### Calculated electron affinity, ionisation energy and band gap of sheets that contain selenium

The entries of the following table give the electron affinity, ionisation energy and band gap of 8 sheets that contain selenium, as computed with PBEsol+D3(BJ) in GPAW. The crystal structures were not relaxed with the method used for the properties but, in a preceding step, with r2SCAN+D3(BJ).

| crystal | form | electron affinity (eV) | ionisation energy (eV) | band gap (eV) |
|---|---|---|---|---|
| Ga3InSe4 | 2 layers | 4.1 | 5.388 | 1.29 |
| InSe | 2 layers | 4.6 | 5.652 | 1.01 |
| Sn3Se2S4 | single layer | 5.2 | 6.202 | 0.97 |
| Sn2Se3S | 2 layers | 5.3 | 5.998 | 0.73 |
| As2Se3 | 2 layers | 4.3 | 4.913 | 0.64 |
| BiSb3Se6 | single layer | 4.8 | 5.378 | 0.59 |
| Sb2Te2Se | single layer | 4.5 | 5.107 | 0.58 |
| Bi2Se3 | 2 layers | 5.0 | 5.519 | 0.56 |

Among all entries, the largest electron affinity is found for Sn2Se3S and the smallest electron affinity for Ga3InSe4, with values of 5.3 eV and 4.1 eV respectively. In these crystals, a higher ionisation energy generally goes along with a larger electron affinity. Comparing Ga3InSe4 with Sb2Te2Se shows a departure from the tendency: Ga3InSe4 has the higher ionisation energy (5.388 eV versus 5.107 eV) but the smaller electron affinity (4.1 eV versus 4.5 eV).